**Calculated volume per atom and density for elemental crystals**

The table below lists the volume per atom and density of 10 elemental crystals, all calculated with PBEsol in the unnamed plane-wave code.

| crystal | structure | volume per atom (Å³) | density (g/cm³) |
|---|---|---|---|
| Cr | R-3m | 13.3 | 6.5 |
| Pt | P2_1/m | 15.2 | 21.3 |
| W | Pm-3n | 15.9 | 19.2 |
| Rb | P6_3/mmc | 83.6 | 1.7 |
| Sb | Cmce | 29.7 | 6.8 |
| Re | P-3m1 | 14.6 | 21.2 |
| Sr | R-3m | 50.5 | 2.9 |
| Rb | Fmmm | 88.3 | 1.6 |
| Nb | Pm-3n | 17.9 | 8.6 |
| Rh | Cmce | 14.9 | 11.5 |

In this set, Rb (Fmmm) has the lowest density, at 1.6 g/cm³, and Pt the highest density, at 21.3 g/cm³. There is a general tendency here: where the density is higher, the volume per atom is usually smaller. This does not hold for W and Cr. The density of W is higher (19.2 g/cm³ against 6.5 g/cm³), but its volume per atom of 15.9 Å³ is larger than the 13.3 Å³ of Cr. Although W has the larger volume per atom, it is the denser of the two because its atoms are heavier on average (183.8 u against 52.0 u for Cr).